Mean nearest-neighbour distance and surface energy in films with (11-20) faces that contain carbon, computed values

Here you find calculated mean nearest-neighbour distance and surface energy for 8 films with (11-20) faces that contain carbon. The method is PET-OMAD-S, and the program is UPET.

```json
[
  {"crystal": "Ti4HgPbC2(11-20)", "crystal structure": "P-6m2", "film": "4.7 Å", "mean nearest-neighbour distance (Å)": 2.253, "surface energy (J/m²)": 2.09},
  {"crystal": "ZrTi2C(11-20)", "crystal structure": "P6_3/mmc", "film": "4.5 Å", "mean nearest-neighbour distance (Å)": 2.249, "surface energy (J/m²)": 2.32},
  {"crystal": "Y2C(11-20)", "crystal structure": "R-3m", "film": "3.6 Å", "mean nearest-neighbour distance (Å)": 2.220, "surface energy (J/m²)": 1.00},
  {"crystal": "ScNbC2(11-20)", "crystal structure": "R-3m", "film": "4.8 Å", "mean nearest-neighbour distance (Å)": 2.157, "surface energy (J/m²)": 3.35},
  {"crystal": "ZrHf3CN3(11-20)", "crystal structure": "R3m", "film": "6.5 Å", "mean nearest-neighbour distance (Å)": 2.118, "surface energy (J/m²)": 3.05},
  {"crystal": "MoC(11-20)", "crystal structure": "WC type", "film": "8.8 Å", "mean nearest-neighbour distance (Å)": 2.106, "surface energy (J/m²)": 3.61},
  {"crystal": "TiNbC2(11-20)", "crystal structure": "R-3m", "film": "9.3 Å", "mean nearest-neighbour distance (Å)": 2.105, "surface energy (J/m²)": 3.67},
  {"crystal": "V2SiC(11-20)", "crystal structure": "R-3m", "film": "7.2 Å", "mean nearest-neighbour distance (Å)": 2.102, "surface energy (J/m²)": 2.74}
]
```

Compare the mean nearest-neighbour distance and surface energy columns. Mostly, where the mean nearest-neighbour distance is larger, the surface energy is lower. Take ScNbC2(11-20) and V2SiC(11-20). The mean nearest-neighbour distance of ScNbC2(11-20) is larger (2.157 Å vs. 2.102 Å), but its surface energy is higher (3.35 J/m² vs. 2.74 J/m²). This goes against the trend. The surface energy spans from 1.00 J/m² for Y2C(11-20) to 3.67 J/m² for TiNbC2(11-20).